This table gives calculated lattice parameter a and density for 9 crystals of space group Imm2 that contain carbon. All values come from SevenNet-0 calculations that we run in SevenNet.

| crystal | a (Å) | density (g/cm³) |
|---|---|---|
| Ta2W2CN3 | 2.914 | 15.0 |
| TaWC2 | 2.990 | 14.5 |
| WMoC2 | 2.924 | 12.0 |
| TaMoC2 | 3.017 | 11.2 |
| Hf2TiCN2 | 3.181 | 10.9 |
| Zr2HfCN2 | 3.278 | 8.9 |
| ZrHfNb3CN4 | 3.203 | 8.8 |
| Ge3C2 | 3.297 | 5.8 |
| Si2Ge3C | 3.575 | 4.5 |

The lattice parameter a ranges from 2.914 Å for Ta2W2CN3 up to 3.575 Å for Si2Ge3C. The density and the lattice parameter a mostly move in opposite directions: a higher density usually comes with a smaller lattice parameter a. Compared with WMoC2, TaWC2 goes against the trend. It has a higher density, 14.5 g/cm³ instead of 12.0 g/cm³, and still its lattice parameter a of 2.990 Å is larger than the 2.924 Å of WMoC2. Taking the 3 crystals that contain tungsten as one group, we obtain a mean lattice parameter a of 2.943 Å. The other crystals give 3.259 Å.